For 7 crystals that contain antimony, the elastic constant C12, mean nearest-neighbour distance and elastic constant C44 were calculated with SevenNet-0 using SevenNet, and the results are collected in the following table.

```
crystal	C12 (GPa)	mean nearest-neighbour distance (Å)	C44 (GPa)
In3SbAsP (P3m1)	29.5	2.6536	12.4
AlGa3In2Sb6 (P3m1)	31.6	2.7308	13.2
Ca2MgSbN (P4/mmm)	36.0	2.5052	42.5
LiSbF4 (R-3m)	47.3	2.1732	27.7
B2SbAs (P-4m2)	64.4	2.1507	65.5
Hf2Sb2O7 (Fd-3m)	106.4	2.1403	62.9
Na2AgSbO4 (P-6m2)	180.4	2.1149	4.2
```

AlGa3In2Sb6 has the largest mean nearest-neighbour distance in the table, 2.7308 Å, and Na2AgSbO4 the smallest mean nearest-neighbour distance, 2.1149 Å. Where the mean nearest-neighbour distance is larger, the elastic constant C12 is mostly lower. An exception to the tendency is found in AlGa3In2Sb6 and In3SbAsP, where the mean nearest-neighbour distance is larger for AlGa3In2Sb6 (2.7308 Å versus 2.6536 Å) while the elastic constant C12 of AlGa3In2Sb6 is higher (31.6 GPa versus 29.5 GPa). These calculations leave open whether each crystal can be made. Several may exist only on paper.